We start with a table of 10 films with (001) faces. Its columns show the surface energy, mean nearest-neighbour distance and work function, each calculated with VASP at the PBEsol level.

| crystal | crystal structure | film | surface energy (J/m²) | mean nearest-neighbour distance (Å) | work function (eV) |
|---|---|---|---|---|---|
| Ni3Sb4(001) | C2/m | 5.2 Å | 0.396 | 2.5365 | 4.450 |
| Sr2AuC(001) | Cmcm | 10.0 Å | 0.574 | 2.6589 | 2.921 |
| CuAuSn(001) | I4/mmm | 19.2 Å | 0.808 | 2.6949 | 4.605 |
| CaSi(001) | Cmcm | 9.7 Å | 0.908 | 2.7276 | 3.458 |
| PtGe(001) | Pnma | 6.1 Å | 1.263 | 2.4985 | 4.686 |
| Zn2Ni3Sn2(001) | C2/m | 14.1 Å | 1.314 | 2.4493 | 4.306 |
| VNiPt(001) | C2/c | 8.5 Å | 2.375 | 2.5003 | 5.129 |
| IrSi(001) | Pnma | 9.4 Å | 2.489 | 2.3847 | 4.823 |
| CoRh(001) | C2/m | 17.3 Å | 2.737 | 2.5005 | 4.799 |
| W2Mo(001) | Fmmm | 13.4 Å | 3.479 | 2.6761 | 4.880 |

There is a tendency here: the higher the surface energy, the larger the work function. It does not hold for every pair. Compare CaSi(001) with Ni3Sb4(001). Although CaSi(001) has the higher surface energy of the two (0.908 J/m² and 0.396 J/m²), its work function of 3.458 eV is smaller than the 4.450 eV of Ni3Sb4(001). Of the crystals in the table, W2Mo(001) has the highest surface energy, at 3.479 J/m², and Ni3Sb4(001) has the lowest, at 0.396 J/m².